Computed maximum gap near the Fermi level, change in volume per atom and distance to the site's neighbours for a set of germanium-doped crystals

Each of the 14 germanium-doped crystals in this table has its maximum gap near the Fermi level, change in volume per atom and distance to the site's neighbours from a PBE calculation run in VASP 6.6.1.

| crystal | crystal structure | defect | max. gap near the Fermi level (eV) | change in volume (%) | mean distance to neighbours (Å) |
|---|---|---|---|---|---|
| SiO2 | I-42d | Ge-doped, cell of 24 atoms | 5.25 | 0.101 | 1.75 |
| TiO2 | Fd-3m | Ge-doped, cell of 24 atoms | 3.37 | -1.646 | 1.75 |
| SnF2 | P4_12_12 | Ge-doped, cell of 24 atoms | 3.34 | -0.896 | 2.08 |
| GaAlN2 | P3m1 | Ge-doped, cell of 48 atoms | 2.11 | 1.247 | 1.96 |
| AlGa5N6 | R3 | Ge-doped, cell of 24 atoms | 1.76 | 1.697 | 1.94 |
| AlN | P6_3/mmc | Ge-doped, cell of 32 atoms | 1.72 | 2.107 | 2.07 |
| Al2InN3 | Cm | Ge-doped, cell of 36 atoms | 1.60 | 1.146 | 1.93 |
| Al5AsP4 | I-4 | Ge-doped, cell of 40 atoms | 1.39 | 0.279 | 2.46 |
| ZnAlInO4 | R3m | Ge-doped, cell of 28 atoms | 1.35 | 2.415 | 1.92 |
| AlP | zinc blende | Ge-doped, cell of 32 atoms | 1.25 | 1.055 | 2.46 |
| AlGaInP3 | P3m1 | Ge-doped, cell of 24 atoms | 0.95 | -1.229 | 2.41 |
| Al6Sb4AsP | C222 | Ge-doped, cell of 24 atoms | 0.71 | -1.846 | 2.49 |
| K3Au3Sb2 | R-3m | Ge-doped, cell of 32 atoms | 0.46 | -0.364 | 2.48 |
| Ga4As3P | P-43m | Ge-doped, cell of 32 atoms | 0.25 | 1.145 | 2.51 |

- No other crystal in the table reaches the maximum gap near the Fermi level of Ge-doped SiO2, 5.25 eV, and none falls below that of Ge-doped Ga4As3P, 0.25 eV.
- Sorting the table by distance to the site's neighbours reveals a broad trend: crystals with a larger distance to the site's neighbours mostly have a smaller maximum gap near the Fermi level.
- The rule does not hold for every pair. Ge-doped SnF2 has a larger distance to the site's neighbours than Ge-doped ZnAlInO4 (2.08 Å against 1.92 Å), yet a larger maximum gap near the Fermi level (3.34 eV against 1.35 eV).
- Splitting the table helps: the 3 entries that contain oxygen average 3.32 eV in maximum gap near the Fermi level, the remaining ones 1.41 eV.